## Table of maximum gap near the Fermi level and defect formation energy: point defects in crystals that contain gold

The maximum gap near the Fermi level and defect formation energy of 13 point defects in crystals that contain gold were computed in GPAW 26.7.0 at the PBE level and are listed here.

\begin{tabular}{lrrrr}
\hline
crystal & crystal structure & defect & max. gap near the Fermi level (eV) & defect formation energy (eV) \\
\hline
KAuF4 & I4/mcm & Au-on-K antisite, cell of 24 atoms & 1.3 & 5.90 \\
CrAuO2 & R-3m & Cr vacancy, cell of 27 atoms & 0.3 & 3.41 \\
KNa2AuO2 & Pnnm & K vacancy, cell of 23 atoms & 2.0 & 2.50 \\
Na4CuAuP2 & C2/m & P vacancy, cell of 31 atoms & 0.6 & 2.45 \\
AlAuC2N4 & C2/m & N vacancy (site 1 of 2), cell of 23 atoms & 1.8 & 2.38 \\
Au2S & Pn-3m & S interstitial, cell of 25 atoms & 0.5 & 2.36 \\
GaAuGeSe4 & I-4 & Ge-on-Se antisite, cell of 35 atoms & 0.4 & 1.54 \\
CuAuO & Cmme & Cu interstitial, cell of 25 atoms & 0.4 & 1.48 \\
KAuCl4 & P2\_1/c & Cl vacancy (site 2 of 4), cell of 23 atoms & 2.3 & 1.34 \\
Rb3AuO2 & R-3c & Rb-on-Au antisite, cell of 24 atoms & 1.6 & 1.28 \\
CsAuBr3 & I4/mmm & Au vacancy (2-fold site), cell of 29 atoms & 1.2 & 1.24 \\
LiAuS & Fddd & Li interstitial, cell of 25 atoms & 1.4 & 0.18 \\
CsAuSe & Cmcm & Cs-on-Au antisite, cell of 24 atoms & 1.7 & -0.18 \\
\hline
\end{tabular}

No clear link between the maximum gap near the Fermi level and the defect formation energy appears in these data. At 2.3 eV, the maximum gap near the Fermi level of the Cl vacancy in KAuCl4 is the largest in the set, and at 0.3 eV, that of the Cr vacancy in CrAuO2 is the smallest.

All defects are neutral, with energies given for atoms exchanged with the pure elements.